## Calculated effective hole mass and mean nearest-neighbour distance for crystals that contain selenium

The table lists effective hole mass and mean nearest-neighbour distance for 12 crystals that contain selenium, calculated with PBEsol in VASP 6.6.1.

```
crystal,structure,hole mass (mₑ),mean nearest-neighbour distance (Å)
Cd3Te2Se,I-4m2,0.12,2.73
Mg2Cd2SeS3,Amm2,0.44,2.48
Mg5TeSe2S2,Cm,0.75,2.60
LiZr2BiSe6,Pmm2,0.65,2.59
BePb3SeS3,R3m,0.58,2.53
Zn7Se3S4,R3m,0.36,2.35
TiPbSeO2,P4mm,0.53,2.16
MgZnCd2Se4,Cm,0.28,2.53
Li2Ga2SeS3,C2,0.55,2.33
Mg3HgSe4,Pm,0.35,2.58
Mg6Te2SeS3,P3m1,0.49,2.52
ZnBe3SeS3,R3m,0.43,2.15
```

The mean nearest-neighbour distance ranges from 2.15 Å for ZnBe3SeS3 to 2.73 Å for Cd3Te2Se. The mean nearest-neighbour distance and the effective hole mass show no clear relation in this table. For LiZr2BiSe6 and Mg3HgSe4, the mean nearest-neighbour distance is nearly equal (2.59 Å, 2.58 Å), whereas the effective hole mass is clearly not (0.65 mₑ, 0.35 mₑ).